Table of maximum atomic spin moment and density of states near the Fermi level for films that contain nickel

This section reports maximum atomic spin moment and density of states near the Fermi level of 14 films that contain nickel, computed with PBEsol in FLEUR.

| crystal | crystal structure | film | max. spin moment of an atom (μB) | DOS within 0.2 eV of the Fermi level (states/eV per atom) |
|---|---|---|---|---|
| Ni2Cu(0001) | – | 12 Å, Cu at the surface | 0.657 | 1.41 |
| NiPt(110) | P4/mmm | 7.6 Å | 0.780 | 1.63 |
| CoNi2(0001) | CdI2 type | 6.0 Å | 1.794 | 1.38 |
| CoNi(10-10) | R-3m | 5.6 Å | 1.864 | 1.39 |
| Ni2Rh3(001) | – | 9 Å, Ni at the surface | 0.739 | 1.53 |
| Co2Ni(0001) | CdI2 type | 18.0 Å | 1.784 | 1.09 |
| Ni3Pd(110) | – | 8 Å, Pd at the surface | 0.795 | 1.71 |
| Ni3Pd2(001) | – | 9 Å, Pd at the surface | 0.773 | 1.52 |
| FeNi(101) | – | 10 Å, Fe at the surface | 2.754 | 0.89 |
| Fe2NiPt(110) | Pmmm | 6.3 Å | 2.859 | 0.85 |
| Ni2Au(0001) | – | 12 Å, Au at the surface | 0.673 | 1.43 |
| CoNi2H3(001) | – | 11 Å, Co at the surface | 1.372 | 0.73 |
| MnFeNi2(001) | – | 9 Å, Mn at the surface | 3.268 | 1.07 |
| CoNi2Cu2Rh(100) | – | 12 Å, Rh at the surface | 1.710 | 1.11 |

Of the crystals listed, Ni3Pd(110) has the highest density of states near the Fermi level, at 1.71 states/eV per atom, and CoNi2H3(001) the lowest, at 0.73 states/eV per atom. A larger maximum atomic spin moment mostly goes with a lower density of states near the Fermi level in this set.

Ni3Pd(110) and Ni2Cu(0001) do not follow this tendency. Ni3Pd(110) has the larger maximum atomic spin moment (0.795 μB against 0.657 μB), but its density of states near the Fermi level (1.71 states/eV per atom) is higher than that of Ni2Cu(0001) (1.41 states/eV per atom). The 3 crystals that contain iron have a mean density of states near the Fermi level of 0.94 states/eV per atom. For the others the mean is 1.36 states/eV per atom.